Listed below are the band gaps of 8 crystals that contain scandium, as calculated in FLEUR with PBE. Unlike the other columns, the mean atomic mass is not calculated but is determined by the formula alone.

```
crystal	band gap (eV)	mean atomic mass (u)
Sc2Pt3Si2 (Pbam)	0.000	104
Sc2FeCoRh2 (C2/m)	0.000	68
ScInN2 (P4/mmm)	0.393	47
Sc2GaN3 (P-3m1)	0.825	34
Sc3SN2 (Immm)	0.000	32
Sc3Al2N5 (Immm)	0.632	26
Sc3Al2N5 (C2/m)	0.519	26
ScAlN2 (I4_1/amd)	0.972	25
```

- A tendency can be observed for the band gap to be smaller in crystals whose mean atomic mass is higher, though not without exceptions.
- Compared with Sc3SN2, ScInN2 has the higher mean atomic mass (47 u against 32 u) and nevertheless the larger band gap (0.393 eV against 0.000 eV), contrary to the tendency.
- Another case of this kind concerns Sc2GaN3 and Sc3Al2N5 (C2/m). Of the two, Sc2GaN3 has the higher mean atomic mass, 34 u as opposed to 26 u, whereas its band gap is larger: 0.825 eV against 0.519 eV for Sc3Al2N5 (C2/m).
- Separating the 3 crystals that contain aluminium from the remainder gives mean values of the band gap of 0.708 eV and 0.244 eV, respectively.